Calculated values of the elastic constant C12 and volume per atom are presented for 10 crystals that contain gold. The calculations were carried out with SIESTA 5.4.2 at the AM05 level.

| crystal | structure | C12 (GPa) | volume per atom (Å³) |
|---|---|---|---|
| Rb2Au6P2IBr | P3m1 | 16.20 | 30.419 |
| Au2Se | Pn-3m | 51.45 | 29.322 |
| RbAu3PBr | P3m1 | 20.08 | 28.421 |
| LuAu | CsCl type | 90.23 | 21.025 |
| Al5AuS8 | F-43m | 76.91 | 18.493 |
| Ag3Au | Cu3Au type | 109.58 | 16.944 |
| LiAu | CsCl type | 69.45 | 14.385 |
| Fe3Au | Cu3Au type | 162.25 | 12.766 |
| Co3Au | Cu3Au type | 163.49 | 12.043 |
| Ni3Au | Cu3Au type | 180.56 | 11.982 |

The volume per atom and the elastic constant C12 broadly move in opposite directions: where the former is larger, the latter is usually lower. One exception is LuAu relative to LiAu. The volume per atom is 21.025 Å³ for LuAu and 14.385 Å³ for LiAu, but the elastic constant C12 of LuAu, 90.23 GPa, is higher than the 69.45 GPa of LiAu. The highest elastic constant C12 in the table belongs to Ni3Au (180.56 GPa), and the lowest to Rb2Au6P2IBr (16.20 GPa).